## Formation energy, Young's modulus, Poisson's ratio and volume per atom across a set of crystals that contain silicon

For 17 crystals that contain silicon, the table gives the formation energy, Young's modulus, Poisson's ratio and volume per atom obtained from SevenNet-0 calculations in SevenNet 0.13.0.

| crystal | structure | formation energy (eV/atom) | Young's modulus (GPa) | Poisson's ratio | volume per atom (Å³) |
|---|---|---|---|---|---|
| BeFeCoSi | F-43m | -0.516 | 164.8 | 0.368 | 9.7 |
| Si4GeSnO12 | C2 | -2.382 | 66.7 | 0.141 | 14.3 |
| Si2Sn2C | R3m | 0.626 | 41.3 | 0.380 | 20.8 |
| Mn5CoSi6 | Immm | -0.319 | 167.6 | 0.363 | 13.7 |
| LuScSi2O7 | C2/m | -3.262 | 169.8 | 0.311 | 12.3 |
| ZrCoNiSi2 | I-4m2 | -0.819 | 133.5 | 0.369 | 13.7 |
| Si2PbN4 | I-42d | -0.287 | 150.6 | 0.334 | 12.2 |
| Sc2SiGeO7 | Cm | -2.892 | 151.7 | 0.323 | 12.3 |
| Si2Ge2Sn | Cm | 0.054 | 54.4 | 0.340 | 24.3 |
| HfSi5C6 | P3m1 | -0.225 | 211.9 | 0.329 | 11.3 |
| CoNi4Pt3Si8 | Cm | -0.586 | 111.7 | 0.386 | 13.4 |
| Hf6SiSnO16 | C2/m | -3.151 | 242.2 | 0.303 | 12.1 |
| PdPt3Si4 | P2_1/m | -0.647 | 79.9 | 0.414 | 15.3 |
| ZrTaSiC | R3m | -0.692 | 177.7 | 0.323 | 15.1 |
| Pd2SiGe | Pmc2_1 | -0.506 | 63.6 | 0.414 | 15.7 |
| NiSiGe | P4/mmm | -0.305 | 63.7 | 0.414 | 14.5 |
| ZrSi2GeN4O2 | P1 | -1.398 | 112.1 | 0.304 | 14.0 |

Crystals with a larger volume per atom mostly have a lower Young's modulus. The tendency does not hold for ZrTaSiC and CoNi4Pt3Si8. Of the two, ZrTaSiC has the larger volume per atom (15.1 Å³ against 13.4 Å³), while its Young's modulus is higher: 177.7 GPa against 111.7 GPa. Although the volume per atom of Si2PbN4 (12.2 Å³) is close to that of Hf6SiSnO16 (12.1 Å³), the Young's moduli are clearly apart, 150.6 GPa and 242.2 GPa. The 6 crystals that contain germanium have a mean Young's modulus of 85.4 GPa, the others one of 150.1 GPa. The Young's modulus ranges from 41.3 GPa for Si2Sn2C to 242.2 GPa for Hf6SiSnO16.